# Calculated density of states near the Fermi level and maximum atomic spin moment of crystals that contain copper

This table holds calculated density of states near the Fermi level and maximum atomic spin moment for 13 crystals that contain copper. I ran the calculations in SIESTA 5.4.2 at the RPBE level. The structures used here were relaxed beforehand with PBEsol.

| crystal | DOS within 0.2 eV of the Fermi level (states/eV per atom) | max. spin moment of an atom (μB) |
|---|---|---|
| La2TiCuO6 (Fm-3m) | 0.43 | 0.0 |
| AlFe2Cu (Pmmm) | 0.50 | 2.3 |
| CoCu5 (P2/m) | 0.55 | 1.4 |
| NiCuAg (P3m1) | 0.63 | 0.2 |
| CoCu2Ag (P-6m2) | 0.65 | 1.7 |
| LaCoCuGe2 (I-4m2) | 0.73 | 0.9 |
| Mn2AlCu (Pmmm) | 0.75 | 2.7 |
| CoCuAg (P3m1) | 0.81 | 1.7 |
| Ca2NiCuO6 (P4/mmm) | 0.86 | 0.4 |
| MgCu3O4 (P3m1) | 0.92 | 0.2 |
| Co3Cu3Sn2 (Amm2) | 0.97 | 1.1 |
| CoNiCu (P3m1) | 1.04 | 1.6 |
| Co2Ni2Cu (R-3m) | 1.08 | 1.6 |

- There is no clear tendency linking the maximum atomic spin moment with the density of states near the Fermi level among these crystals.
- The maximum atomic spin moment ranges from 0.0 μB for La2TiCuO6 to 2.7 μB for Mn2AlCu.
- I split the table into the 3 crystals that contain oxygen and the others. The mean maximum atomic spin moment is 0.2 μB for the first group and 1.5 μB for the second.

I cannot tell from these calculations whether every crystal listed here can be made. Some are known only on paper.